Each row gives transverse speed of sound, maximum zone-centre phonon frequency without LO shift, longitudinal speed of sound and elastic constant C33 for one of 8 crystals of three elements. The values come from rev-vdW-DF2 calculations in CP2K 2026.2.

```
crystal    structure  transverse speed of sound (km/s)  max. phonon at Γ, no LO shift (cm⁻¹)  longitudinal speed of sound (km/s)  C33 (GPa)
TiAlC2        P4/mmm                               5.2                                 602.0                                9.42      367.9
Al3AsP2        I-4m2                               4.0                                 432.3                                7.01      117.6
TaNbN         P4/nmm                               3.0                                 580.4                                5.81      404.6
In2BP3         I-4m2                               2.9                                 594.2                                5.36      145.5
Si3Ge5Pb2      I-4m2                               2.4                                 355.7                                4.13       81.7
Sn5Te4Se      I4/mmm                               2.1                                 124.7                                3.61      118.2
SrAl2Te4        I422                               1.9                                 344.3                                3.34       75.9
Hg2SeS         P-4m2                               1.2                                 217.1                                2.93       56.9
```

The maximum zone-centre phonon frequency without LO shift and the transverse speed of sound tend to increase together in this table. Compare In2BP3 with Al3AsP2. The maximum zone-centre phonon frequency without LO shift is 594.2 cm⁻¹ for In2BP3 and 432.3 cm⁻¹ for Al3AsP2. The transverse speed of sound is 2.9 km/s for In2BP3 and 4.0 km/s for Al3AsP2, so In2BP3 has the lower transverse speed of sound despite its higher maximum zone-centre phonon frequency without LO shift. TiAlC2 has the highest maximum zone-centre phonon frequency without LO shift in the table, at 602.0 cm⁻¹. Sn5Te4Se has the lowest, at 124.7 cm⁻¹. TiAlC2 and In2BP3 are close in maximum zone-centre phonon frequency without LO shift (602.0 cm⁻¹, 594.2 cm⁻¹) but not in transverse speed of sound (5.2 km/s, 2.9 km/s).